Table of density of states near the Fermi level, change in volume per atom, substitution energy and distance to the site's neighbours for lead-doped crystals

Calculations with r2SCAN in the unnamed code gave density of states near the Fermi level, change in volume per atom, substitution energy and distance to the site's neighbours for 12 lead-doped crystals. The table collects the results.

```
crystal  crystal structure                      defect  DOS within 0.4 eV of the Fermi level (states/eV per atom)  change in volume (%)  substitution energy (eV)  mean distance to neighbours (Å)
MoP                WC type  Pb-doped, cell of 36 atoms                                                      0.418                   3.5                     6.112                            2.660
Li5Al4                C2/m  Pb-doped, cell of 72 atoms                                                      0.143                   0.9                    −0.117                            3.010
NbSiAs              P4/nmm  Pb-doped, cell of 24 atoms                                                      0.236                   2.3                     1.918                            2.934
Pt2WMo                Pmm2  Pb-doped, cell of 32 atoms                                                      0.585                   1.5                     2.427                            2.862
Y5Si3             P6_3/mcm  Pb-doped, cell of 32 atoms                                                      0.563                   1.5                     0.336                            3.288
Ti4O5                 I4/m  Pb-doped, cell of 36 atoms                                                      0.450                   5.4                     6.393                            2.405
MnAl12                Im-3  Pb-doped, cell of 26 atoms                                                      0.295                   3.4                     1.632                            2.907
AlPt3           Cu3Au type  Pb-doped, cell of 32 atoms                                                      0.563                   2.1                     2.553                            2.856
InNi                P6/mmm  Pb-doped, cell of 36 atoms                                                      0.479                   0.4                     0.473                            2.634
LaIrGe              I4_1md  Pb-doped, cell of 30 atoms                                                      0.649                   2.0                     1.364                            2.710
CuAsS                 Pnma  Pb-doped, cell of 48 atoms                                                      0.153                   1.2                     0.094                            2.704
Zr5Ga3O           P6_3/mcm  Pb-doped, cell of 36 atoms                                                      0.561                   1.0                     2.391                            2.834
```

- Of the crystals in the table, Pb-doped Ti4O5 has the highest substitution energy, at 6.393 eV. The lowest substitution energy belongs to Pb-doped Li5Al4, at −0.117 eV.
- Crystals with a larger change in volume per atom mostly have a higher substitution energy as well. The rule has exceptions.
- One exception is Pb-doped MnAl12. Its change in volume per atom of 3.4 % exceeds the 1.5 % of Pb-doped Pt2WMo. Its substitution energy, 1.632 eV, is nevertheless lower than the 2.427 eV of Pb-doped Pt2WMo.

Each defect is neutral. Atoms added or removed are taken from or given to the pure elements.